Crystals that contain zirconium: density and volume per atom

For 12 crystals that contain zirconium, I give the density and volume per atom below. These are calculated values, obtained with PBE as implemented in the unnamed code. The mean atomic mass needs no calculation. It is fixed by the formula.

```
crystal     structure  density (g/cm³)  mean atomic mass (u)  volume per atom (Å³)
ZrRuN2         P4/mmm            8.680                  55.1                  10.5
Zr2WGe2          R-3m            7.660                 102.3                  22.2
Zr2NbN3        P6/mmm            6.772                  52.9                  13.0
Zr2PdO6         Fm-3m            6.705                  42.8                  10.6
ZrAgO4         P4/mmm            6.255                  43.8                  11.6
Zr3H            Im-3m            5.851                  68.7                  19.5
ZrHfSe3        P6/mmm            5.664                 101.3                  29.7
Zr2Si3           R-3m            4.941                  53.3                  17.9
La4ZrO          F-43m            4.867                 110.5                  37.7
BaZr2O5        P4/mmm            4.688                  50.0                  17.7
ZrS3         P6_3/mmc            4.548                  46.9                  17.1
Y2Zr     antifluorite            4.370                  89.7                  34.1
```

Where the volume per atom is larger, the mean atomic mass is usually higher too. I note an exception in ZrS3 and ZrRuN2. The volume per atom is 17.1 Å³ for ZrS3 and 10.5 Å³ for ZrRuN2, and the mean atomic mass is 46.9 u and 55.1 u, so the mean atomic mass of ZrS3 is lower. I find another exception in Y2Zr and Zr2WGe2: Y2Zr has the larger volume per atom of the two (34.1 Å³ versus 22.2 Å³) and still shows a lower mean atomic mass (89.7 u versus 102.3 u). For volume per atom, the range runs from 10.5 Å³ for ZrRuN2 up to 37.7 Å³ for La4ZrO.